Films that contain chlorine: electron affinity, mean nearest-neighbour distance, ionisation energy and band gap

The following table gives electron affinity, mean nearest-neighbour distance, ionisation energy and band gap for each of 10 films that contain chlorine, as calculated at the PBEsol level in VASP.

```
crystal            crystal structure                     film  electron affinity (eV)  mean nearest-neighbour distance (Å)  ionisation energy (eV)  band gap (eV)
NaClO4(001)                     Cmcm                   14.2 Å                    2.13                               1.6099                   7.623           5.49
Al2Ga2P2NCl3(100)                  –   10 Å, N at the surface                    4.38                               2.0636                   6.496           2.12
Al2Ga2P3Cl3(100)                   –   10 Å, P at the surface                    4.21                               2.3451                   5.514           1.30
LiCl(110)                          –   7 Å, Li at the surface                    1.61                               2.3648                   6.777           5.17
Ca3Cl2F4(111)                      –   9 Å, Cl at the surface                    2.94                               2.4198                   8.543           5.61
Li3ICl2(110)                  I4/mmm                   11.0 Å                    1.51                               2.5114                   6.302           4.79
CsAgCl2(001)                       –  11 Å, Ag at the surface                    2.74                               2.7394                   5.445           2.71
K2Na3Cl5(001)                      –   14 Å, K at the surface                    0.80                               2.8035                   5.529           4.73
Na4TlBrCl4(11-20)               R-3m                    6.1 Å                    2.68                               2.8051                   5.441           2.77
Ba2PCl(11-20)                   R-3m                    4.6 Å                    1.62                               2.9458                   2.978           1.36
```

When the crystals are compared pairwise, the one with the higher ionisation energy mostly has the smaller mean nearest-neighbour distance. Against this trend, Ca3Cl2F4(111) has a higher ionisation energy than Al2Ga2P2NCl3(100) (8.543 eV versus 6.496 eV), and still the mean nearest-neighbour distance of Ca3Cl2F4(111) is larger: 2.4198 Å against 2.0636 Å.